Listed here are the band gap, effective hole mass and effective electron mass of 8 crystals that contain antimony, as obtained from rSCAN calculations run in VASP 6.6.1. Before these calculations, all structures were relaxed with r2SCAN.

| crystal | structure | band gap (eV) | hole mass (mₑ) | electron mass (mₑ) |
|---|---|---|---|---|
| Al4GaSb2As3 | R3m | 0.401 | 0.2 | 0.092 |
| AlGa2SbAs2 | I-4m2 | 0.663 | 0.1 | 0.063 |
| Rb2CuSbCl6 | Fm-3m | 0.861 | 0.4 | 0.373 |
| Al3Ga2Sb5 | Imm2 | 1.100 | 0.1 | 0.166 |
| Ga6SbAsP4 | C222 | 1.128 | 0.2 | 0.128 |
| Ca4BiSbO | Cmcm | 1.158 | 0.3 | 0.233 |
| Rb2AgSbCl6 | Fm-3m | 1.583 | 0.4 | 0.365 |
| Rb2NaSbCl6 | Fm-3m | 3.395 | 2.2 | 0.589 |

As a rule, the effective electron mass is larger where the band gap is larger, though the rule is not strict. One exception is Ga6SbAsP4. Its band gap is larger than that of Rb2CuSbCl6 (1.128 eV against 0.861 eV), and still its effective electron mass, at 0.128 mₑ, is smaller than that of Rb2CuSbCl6, at 0.373 mₑ. Averaged over the 3 crystals that contain chlorine, the band gap is 1.946 eV. The remaining crystals give a mean of 0.890 eV.

A word of caution: some of the crystals listed here exist only on paper, and calculations of this kind do not show whether all of them can be made.